## Distance to the site's neighbours and maximum gap near the Fermi level of germanium-doped crystals

For 9 germanium-doped crystals the distance to the site's neighbours and maximum gap near the Fermi level were computed with rVV10, using the unnamed plane-wave code, and the results are listed below.

```
crystal  crystal structure                      defect  mean distance to neighbours (Å)  max. gap near the Fermi level (eV)
Sn3F8               P2_1/c  Ge-doped, cell of 44 atoms                           1.8495                                3.15
SiS2                P2_1/c  Ge-doped, cell of 36 atoms                           2.2624                                2.56
SnS2             CdI2 type  Ge-doped, cell of 27 atoms                           2.5054                                0.78
GaS                   R-3m  Ge-doped, cell of 28 atoms                           2.5129                                0.50
Al4Se3S               P3m1  Ge-doped, cell of 32 atoms                           2.5734                                0.61
TiPBr                 P3m1  Ge-doped, cell of 27 atoms                           2.6157                                0.61
HgSe                P3_221  Ge-doped, cell of 24 atoms                           2.7346                                0.35
ZrS2             CdI2 type  Ge-doped, cell of 27 atoms                           2.8692                                0.54
Bi2Te3                R-3m  Ge-doped, cell of 35 atoms                           3.1175                                0.27
```

Ge-doped Bi2Te3 has the largest distance to the site's neighbours, at 3.1175 Å, while Ge-doped Sn3F8 has the smallest, at 1.8495 Å. The maximum gap near the Fermi level and the distance to the site's neighbours broadly run in opposite directions here. A larger maximum gap near the Fermi level usually means a smaller distance to the site's neighbours, though not in every case. Ge-doped TiPBr goes against this. Its maximum gap near the Fermi level is larger than that of Ge-doped GaS (0.61 eV against 0.50 eV), yet its distance to the site's neighbours is larger (2.6157 Å against 2.5129 Å).